# Calculated volume per atom, density and maximum atomic spin moment of crystals that contain nickel

This table holds calculated volume per atom, density and maximum atomic spin moment for 12 crystals that contain nickel. I ran the calculations in VASP 6.6.1 at the PBE level.

| crystal | structure | volume per atom (Å³) | density (g/cm³) | max. spin moment of an atom (μB) |
|---|---|---|---|---|
| Fe3Ni3Pt | R3m | 12.2 | 10.440 | 2.8 |
| Mn2Ni3O5 | R-3m | 10.0 | 6.080 | 4.2 |
| CrNiO3 | R3 | 9.5 | 5.556 | 2.3 |
| FeNiPtMo | P4mm | 13.6 | 12.420 | 2.8 |
| GdNiSb | half-Heusler | 21.9 | 8.520 | 6.8 |
| Co2Ni2SiGe | P3m1 | 11.3 | 8.242 | 0.2 |
| NiPd | P-6m2 | 13.4 | 10.261 | 0.8 |
| Fe4Co3Ni | P4/mmm | 11.5 | 8.280 | 2.8 |
| Ni3CuAg2 | P3m1 | 13.5 | 9.316 | 0.7 |
| Mn3Ni4Pd | Cmmm | 12.5 | 8.400 | 3.5 |
| Fe2CoNi2 | Cm | 11.3 | 8.491 | 2.6 |
| TlNiO3 | R3c | 11.1 | 9.274 | 0.4 |

No crystal here has a density above that of FeNiPtMo (12.420 g/cm³) or below that of CrNiO3 (5.556 g/cm³). I find that a larger volume per atom usually goes with a higher density here.

I note GdNiSb and Fe3Ni3Pt as one departure from the rule. The volume per atom of GdNiSb (21.9 Å³) is larger than that of Fe3Ni3Pt (12.2 Å³), and still its density, 8.520 g/cm³, is lower than 10.440 g/cm³. Mean atomic mass divided by volume per atom gives the density. In the units used here, u and Å³, the quotient times 1.6605 is the density in g/cm³. Separating out the 3 crystals that contain oxygen gives a mean density of 6.970 g/cm³ for them and 9.374 g/cm³ for the rest.